For 10 crystals of space group Amm2, the Young's modulus and bulk modulus were calculated in LAMMPS 22 Jul 2025 at the EAM level and are listed below.

| crystal | Young's modulus (GPa) | bulk modulus (GPa) |
|---|---|---|
| AgAu2Pt3 | 124 | 207 |
| Co2Ni2PdPt3 | 167 | 216 |
| Al5Ag3 | 79 | 102 |
| Fe3Co7 | 139 | 170 |
| Co2Ni2Pd3Pt | 159 | 186 |
| Fe3CoNiPd | 122 | 146 |
| Fe6CoPt | 225 | 210 |
| Fe2CoNi8Pt | 186 | 179 |
| Fe4NiCu2Pt | 113 | 139 |
| Fe2CoNi2Pd3 | 135 | 161 |

The highest bulk modulus in the table belongs to Co2Ni2PdPt3 (216 GPa), the lowest to Al5Ag3 (102 GPa). By and large, Young's modulus increases along with bulk modulus across these crystals.

Against the tendency, AgAu2Pt3 shows a higher bulk modulus than Fe3Co7 (207 GPa vs. 170 GPa), while its Young's modulus is lower (124 GPa vs. 139 GPa). For AgAu2Pt3 and Fe6CoPt, bulk modulus is almost identical at 207 GPa and 210 GPa, whereas Young's modulus differs clearly, at 124 GPa and 225 GPa.